This table gives volume per atom and formation energy for 14 crystals that contain tellurium. The values are not measured. They were calculated with PBEsol, using the unnamed code. The column with the mean atomic mass was not calculated. It is obtained from the formula of each crystal.

| crystal | structure | mean atomic mass (u) | volume per atom (Å³) | formation energy (eV/atom) |
|---|---|---|---|---|
| CdTe5 | Pmna | 125.07 | 30.734 | 0.08 |
| Zn2GaAgTe4 | I-42m | 102.34 | 28.842 | -0.31 |
| GaCuTeSe | I2_12_12_1 | 84.96 | 24.060 | -0.32 |
| ZnBe2CdTe4 | Cm | 88.28 | 26.131 | -0.34 |
| GaCuTeS | Cc | 73.23 | 22.145 | -0.40 |
| Ru2TeSe3 | P2_1 | 94.44 | 18.378 | -0.42 |
| Sn2Pb6TeSe5S2 | Pm | 129.20 | 27.970 | -0.48 |
| ScZn2Te3Cl | P-6m2 | 84.85 | 23.247 | -0.60 |
| Sc2GeTe3Se | Imm2 | 89.19 | 26.805 | -0.89 |
| SnTeO4 | Pnma | 51.72 | 17.549 | -0.92 |
| MgCd2TeO6 | Fm-3m | 47.27 | 11.718 | -1.26 |
| WTeO6 | P4/mmm | 50.93 | 13.616 | -1.45 |
| WTeO6 | R-3 | 50.93 | 12.268 | -1.52 |
| TiGeTeO2 | I4mm | 56.02 | 15.294 | -1.58 |

The table shows a tendency for the formation energy to increase with the volume per atom. Some crystals do not fit this tendency. Compare Sc2GeTe3Se and GaCuTeS. Sc2GeTe3Se has the larger volume per atom, 26.805 Å³ against 22.145 Å³. Its formation energy, however, is lower: -0.89 eV/atom against -0.40 eV/atom. Averaged over the 5 crystals that contain oxygen, the formation energy is -1.35 eV/atom. Averaged over the rest, it is -0.41 eV/atom. Of all crystals in the table, CdTe5 has the highest formation energy and TiGeTeO2 the lowest.